Table of Debye temperature and volume per atom, crystals of two elements

The table holds calculated Debye temperature and volume per atom of 11 crystals of two elements. Method: SevenNet-0. Program: SevenNet 0.13.0.

\begin{tabular}{lrrr}
\hline
crystal & structure & elastic Debye temperature (K) & volume per atom (Å³) \\
\hline
MgO & zinc blende & 590 & 12.32 \\
FeNi2 & I4/mmm & 338 & 10.73 \\
MoB3 & R-3m & 694 & 9.25 \\
CuAg & WC type & 218 & 15.23 \\
SmS & rock salt & 233 & 22.77 \\
Fe3Ni2 & C2/m & 364 & 11.35 \\
MgTe & zinc blende & 186 & 34.51 \\
In2Co3 & P-3m1 & 221 & 15.96 \\
Rh2W & Cmcm & 272 & 14.61 \\
Ag3W & Cu3Au type & 215 & 17.61 \\
ZrCo2 & cubic Laves & 324 & 13.85 \\
\hline
\end{tabular}

Sorted by Debye temperature, the crystals show a mostly falling volume per atom. A crystal with a higher Debye temperature usually has a smaller volume per atom. MgO and FeNi2 break the trend. The Debye temperature is higher for MgO (590 K) than for FeNi2 (338 K). The volume per atom is larger for MgO (12.32 Å³) than for FeNi2 (10.73 Å³).